Films that contain zinc: surface energy, mean nearest-neighbour distance and electron affinity

The table lists the surface energy, mean nearest-neighbour distance and electron affinity of 9 films that contain zinc. All values were calculated with HSE06 in the unnamed code.

| crystal | crystal structure | film | surface energy (J/m²) | mean nearest-neighbour distance (Å) | electron affinity (eV) |
|---|---|---|---|---|---|
| MgZn2Hg2Te5(100) | I-4m2 | 8.9 Å | 0.21 | 2.6858 | 3.80 |
| MgZnTe2(110) | I-42d | 6.7 Å | 0.33 | 2.6411 | 3.25 |
| ZnHgSe2(100) | Pna2_1 | 7.2 Å | 0.20 | 2.4523 | 4.18 |
| Mg2ZnSe2S(100) | Cmc2_1 | 18.5 Å | 0.48 | 2.4346 | 3.11 |
| Zn4BeTe2Se3(100) | Imm2 | 6.1 Å | 0.34 | 2.4144 | 3.56 |
| ZnGaAgSe3(010) | Cm | 4.0 Å | 0.22 | 2.3897 | 3.29 |
| LaZnPO(100) | P4/nmm | 12.0 Å | 0.93 | 2.3550 | 2.23 |
| MgZn2N2(10-11) | P-3m1 | 5.1 Å | 1.01 | 2.0735 | 3.04 |
| ZnMoO4(110) | P2/c | 10.8 Å | 0.43 | 1.8090 | 5.25 |

The surface energy tends to fall as the mean nearest-neighbour distance rises. When the mean nearest-neighbour distance is larger, the surface energy is mostly lower. Mg2ZnSe2S(100) and ZnGaAgSe3(010) go against this trend. Mg2ZnSe2S(100) has the larger mean nearest-neighbour distance of the two, 2.4346 Å against 2.3897 Å. Yet its surface energy is higher: 0.48 J/m² against 0.22 J/m². LaZnPO(100) and ZnMoO4(110) are another exception. LaZnPO(100) has the larger mean nearest-neighbour distance, with 2.3550 Å against 1.8090 Å. Yet its surface energy is higher than that of ZnMoO4(110), with 0.93 J/m² against 0.43 J/m². With 2.3897 Å and 2.3550 Å, ZnGaAgSe3(010) and LaZnPO(100) hardly differ in mean nearest-neighbour distance. In surface energy they clearly do, with 0.22 J/m² and 0.93 J/m².